### Table of volume per atom and density for crystals of three elements

The table below lists the volume per atom and density I have calculated so far for 8 crystals of three elements, using PET-OMAD-S in UPET. Mean atomic masses follow from the formulas alone. They are not output of the calculations.

| crystal | structure | volume per atom (Å³) | mean atomic mass (u) | density (g/cm³) |
|---|---|---|---|---|
| ZrHfC2 | C2/m | 12.49 | 73.4 | 9.765 |
| TaWGe | P4/nmm | 16.13 | 145.8 | 15.014 |
| TaMoN | I-4m2 | 12.34 | 97.0 | 13.048 |
| Li6BrF5 | P2/m | 10.85 | 18.0 | 2.761 |
| HfAlC2 | P4/mmm | 11.25 | 57.4 | 8.467 |
| Tl2TeS4 | I4/m | 27.49 | 94.9 | 5.735 |
| Zr5HfN6 | P-6m2 | 11.67 | 59.9 | 8.523 |
| MgTiSe3 | R-3 | 21.64 | 61.8 | 4.743 |

Tl2TeS4 comes out with the largest volume per atom in the table, 27.49 Å³, while the smallest volume per atom, 10.85 Å³, belongs to Li6BrF5. On the whole, a larger volume per atom is mostly found in the crystals whose mean atomic mass is higher. The trend fails for TaMoN and MgTiSe3. TaMoN leads in mean atomic mass, 97.0 u to 61.8 u, and yet its volume per atom of 12.34 Å³ is smaller than the 21.64 Å³ of MgTiSe3. Another exception comes from TaWGe and Tl2TeS4. Although TaWGe has the higher mean atomic mass of the two (145.8 u versus 94.9 u), its volume per atom (16.13 Å³) is smaller than that of Tl2TeS4 (27.49 Å³). Among the crystals that contain hafnium, 3 in all, the volume per atom averages 11.80 Å³, against 17.69 Å³ for the others.